For 19 films with (110) faces that contain antimony, the electron affinity and surface energy were calculated with PBEsol using VASP 6.6.1, and the results are given below.

| crystal | crystal structure | film | electron affinity (eV) | surface energy (J/m²) |
|---|---|---|---|---|
| Ge2Sb2Te5(110) | P-1 | 10.1 Å | 4.455 | 0.2 |
| AlSb(110) | zinc blende | 17.4 Å | 4.272 | 0.6 |
| Sb2AsS2(110) | C2/m | 7.3 Å | 4.229 | 0.4 |
| BSb(110) | zinc blende | 3.7 Å | 4.181 | 1.1 |
| GaSb(110) | zinc blende | 13.0 Å | 4.113 | 0.6 |
| InSb(110) | zinc blende | 11.5 Å | 3.983 | 0.4 |
| ScNiSb(110) | half-Heusler | 19.2 Å | 3.825 | 1.6 |
| Ga3Sb2As(110) | Cmc2_1 | 8.3 Å | 3.813 | 0.5 |
| ScPdSb(110) | half-Heusler | 8.9 Å | 3.795 | 1.4 |
| InAlSb2(110) | I-42d | 4.5 Å | 3.787 | 0.5 |
| AlGaInSb2P(110) | C222_1 | 5.7 Å | 3.761 | 0.6 |
| Na2Mg2SbAs(110) | Pmma | 6.7 Å | 3.646 | 0.6 |
| LuNiSb(110) | half-Heusler | 4.4 Å | 3.409 | 1.4 |
| YPtSb(110) | half-Heusler | 4.6 Å | 3.332 | 1.2 |
| Li3Sb(110) | Fm-3m | 4.6 Å | 2.947 | 0.6 |
| LiMgSb(110) | half-Heusler | 6.7 Å | 2.884 | 0.5 |
| Ba2AgSb(110) | Heusler | 11.6 Å | 2.717 | 0.5 |
| K3Sb(110) | Fm-3m | 8.9 Å | 2.675 | 0.3 |
| NaSbO2(110) | C2/c | 9.2 Å | 2.302 | 0.3 |

In this table, surface energy and electron affinity show no clear relation. The electron affinity ranges from 2.302 eV for NaSbO2(110) to 4.455 eV for Ge2Sb2Te5(110).